For 7 crystals of space group R32 that contain cadmium, band gap and mean nearest-neighbour distance were calculated with PBEsol, using Quantum ESPRESSO 7.5. The table gives the results. The mean atomic mass is not a calculated result. It follows from the formula.

```
crystal	band gap (eV)	mean atomic mass (u)	mean nearest-neighbour distance (Å)
ZnCdC2O6	3.1	29.78	1.47
KCd2BO3F2	2.2	40.08	1.88
CdTiO3	1.9	41.65	2.01
ZrCdO3	2.4	50.33	2.12
Be5Cd	0.0	26.25	2.33
BeCd5	0.0	95.18	2.87
Cd5Sn	0.0	113.46	3.04
```

The mean nearest-neighbour distance ranges from 1.47 Å for ZnCdC2O6 to 3.04 Å for Cd5Sn. Sorting by mean nearest-neighbour distance brings out an inverse trend. A larger mean nearest-neighbour distance generally means a smaller band gap. ZrCdO3 and KCd2BO3F2 go against this. ZrCdO3 has the larger mean nearest-neighbour distance (2.12 Å against 1.88 Å), yet its band gap is larger: 2.4 eV against 2.2 eV. With PBEsol, calculated band gaps tend to come out below measured values.